**Crystals of space group Cm: transverse speed of sound and maximum zone-centre phonon frequency without LO shift from calculations**

Each row is one of 10 crystals of space group Cm, and the columns give the transverse speed of sound and maximum zone-centre phonon frequency without LO shift. The numbers are calculated, using SevenNet-0 as implemented in SevenNet.

```
crystal     transverse speed of sound (km/s)  max. phonon at Γ, no LO shift (cm⁻¹)
NiCu2Ir                                 2.05                                240.16
AlGaInSb3                               1.68                                281.73
Ga5Sb2AsP2                              2.11                                315.86
Al3SbAs2                                2.57                                317.53
CuAgSi4Sb6                              1.41                                318.48
Mg3CdO4                                 3.07                                524.15
AlB5Sb6                                 2.39                                525.46
Y3Al3In2N8                              2.86                                703.13
MgGeO3                                  3.25                                769.11
La2SiGeO7                               2.70                                930.36
```

The transverse speed of sound and the maximum zone-centre phonon frequency without LO shift mostly go up together here. Where the transverse speed of sound is higher, the maximum zone-centre phonon frequency without LO shift is usually higher too. Not every pair fits. For NiCu2Ir the transverse speed of sound is 2.05 km/s and for CuAgSi4Sb6 it is 1.41 km/s, so NiCu2Ir is ahead there. Its maximum zone-centre phonon frequency without LO shift, however, is lower: 240.16 cm⁻¹ for NiCu2Ir, 318.48 cm⁻¹ for CuAgSi4Sb6. A quick split helps here: the 3 crystals that contain oxygen come to 741.21 cm⁻¹ in mean maximum zone-centre phonon frequency without LO shift, the others to 386.05 cm⁻¹. Of all the crystals here, La2SiGeO7 has the highest maximum zone-centre phonon frequency without LO shift, at 930.36 cm⁻¹, and NiCu2Ir has the lowest, at 240.16 cm⁻¹.